## Data set of crystals of two elements with minimum optical phonon frequency, maximum zone-centre phonon frequency without LO shift and density

Each row holds one of 11 crystals of two elements, together with its minimum optical phonon frequency, maximum zone-centre phonon frequency without LO shift and density. The values come from PBEsol calculations run in Quantum ESPRESSO.

```
crystal,structure,min. optical phonon at Γ (cm⁻¹),"max. phonon at Γ, no LO shift (cm⁻¹)",density (g/cm³)
ZrS2,P4_2/nmc,-47.8,368.4,4.30
BaS2,I4/mmm,46.8,499.5,4.05
SiGe,R3m,83.4,462.7,3.93
Zn3Au,Cu3Au type,83.6,183.3,11.25
BaAl2,cubic Laves,97.0,266.2,4.28
FePd3,P4/mmm,105.6,265.2,11.16
TaAu,P4/mmm,108.5,153.2,18.53
SiO2,P3_121,120.5,1139.1,2.60
Ga2Au,antifluorite,144.4,151.0,9.95
Al2O3,Cmc2_1,151.4,1031.3,2.54
RuSi,NiAs type,158.5,392.9,7.70
```

As a tendency, maximum zone-centre phonon frequency without LO shift drops as density grows. Entries with a higher density generally show a lower maximum zone-centre phonon frequency without LO shift. Not every pair follows this. Zn3Au has a higher density than Ga2Au, 11.25 g/cm³ against 9.95 g/cm³, yet its maximum zone-centre phonon frequency without LO shift is higher: 183.3 cm⁻¹ against 151.0 cm⁻¹. A negative value in the phonon frequency column marks an imaginary frequency, and a structure with one is not stable in this form.